# Notes on distance to the site's neighbours and change in volume per atom of point defects in crystals that contain palladium

The table below lists the distance to the site's neighbours and change in volume per atom of 11 point defects in crystals that contain palladium, which I calculated with PET-OMat-S in UPET.

```
crystal     crystal structure                      defect  mean distance to neighbours (Å)  change in volume (%)
Cu3Pd              Cu3Au type                    16.7% Au                            2.680                  6.28
Pd                        fcc                     3.7% Cu                            2.753                 -0.78
NiPd                     R-3m                    6.25% In                            2.694                  1.00
Fe6PdPt                P4/mmm  Ag-doped, cell of 32 atoms                            2.662                  0.31
SrPd5                  P6/mmm  Zr-doped, cell of 36 atoms                            3.292                 -1.23
Pd4S                  P-42_1c   O-doped, cell of 40 atoms                            2.434                 -0.63
PdS                    P4_2/m   O-doped, cell of 32 atoms                            2.211                 -2.22
PdSi                     Pnma  Zn-doped, cell of 32 atoms                            2.653                 -0.01
PdPt2IrSi4                 Pm                      25% Al                            2.618                  1.56
PdPt3Si4                   Pm                    12.5% As                            2.699                  2.07
SrZrGa4Pd4               P4mm  Ag-doped, cell of 30 atoms                            2.688                  0.75
```

Set side by side, the distances to the site's neighbours and changes in volume per atom of these crystals show no clear pattern. Similar distance to the site's neighbours does not mean similar change in volume per atom here: Cu3Pd with 16.7% Au (2.680 Å, 6.28 %) and Zn-doped PdSi (2.653 Å, -0.01 %). I get the largest distance to the site's neighbours for Zr-doped SrPd5, at 3.292 Å, and the smallest distance to the site's neighbours for O-doped PdS, at 2.211 Å.